The rows hold 16 crystals of three elements. Their elastic constant C33, shear modulus, elastic constant C12 and longitudinal speed of sound are calculated values, obtained with PBEsol in the unnamed code.

| crystal | C33 (GPa) | shear modulus (GPa) | C12 (GPa) | longitudinal speed of sound (km/s) |
|---|---|---|---|---|
| Ti2NbN3 (I4/mmm) | 682.74 | 185.33 | 284.01 | 9.23 |
| HfTi2N3 (I4/mmm) | 571.44 | 181.85 | 219.53 | 7.79 |
| TaCrN (P4/nmm) | 552.88 | 187.33 | 281.42 | 6.75 |
| Al3Ru3W2 (P-6m2) | 423.57 | 72.44 | 164.87 | 5.49 |
| Ti3AlN2 (P6_3/mmc) | 340.24 | 134.66 | 88.46 | 8.86 |
| TiAl2Rh (P-6m2) | 265.14 | 75.61 | 80.09 | 6.51 |
| NiPd2Sn (P4/mmm) | 259.10 | 73.08 | 148.85 | 5.02 |
| Ti2TaAl5 (P4/mmm) | 219.32 | 82.64 | 112.79 | 6.58 |
| Al4Ni3Ag (P4/mmm) | 199.79 | 64.69 | 136.39 | 6.16 |
| Ti2InW (P4/mmm) | 182.72 | 71.39 | 112.46 | 5.00 |
| Li7NbO6 (R3) | 178.14 | 58.66 | 61.89 | 7.55 |
| ScCdGe (P6_3mc) | 114.16 | 30.14 | 84.20 | 4.28 |
| Zn5Cd2Se7 (R3m) | 112.67 | 23.13 | 45.43 | 4.07 |
| LiAlSi (P4/nmm) | 82.08 | 22.37 | 44.64 | 6.22 |
| BaMgGa (P4/nmm) | 33.85 | 15.35 | 12.55 | 3.28 |
| ScI3O9 (P6_3) | 29.45 | 17.77 | 25.25 | 3.40 |

The shear modulus of TaCrN is the highest here, at 187.33 GPa. That of BaMgGa is the lowest, at 15.35 GPa. Where the shear modulus is higher, the elastic constant C33 is mostly higher too. Ti2TaAl5 breaks the tendency. With 82.64 GPa, its shear modulus is higher than the 72.44 GPa of Al3Ru3W2. Its elastic constant C33 of 219.32 GPa is lower than the 423.57 GPa of Al3Ru3W2. The crystals that contain nitrogen, 4 of them, have a mean shear modulus of 172.29 GPa. For those that do not, it is 50.61 GPa.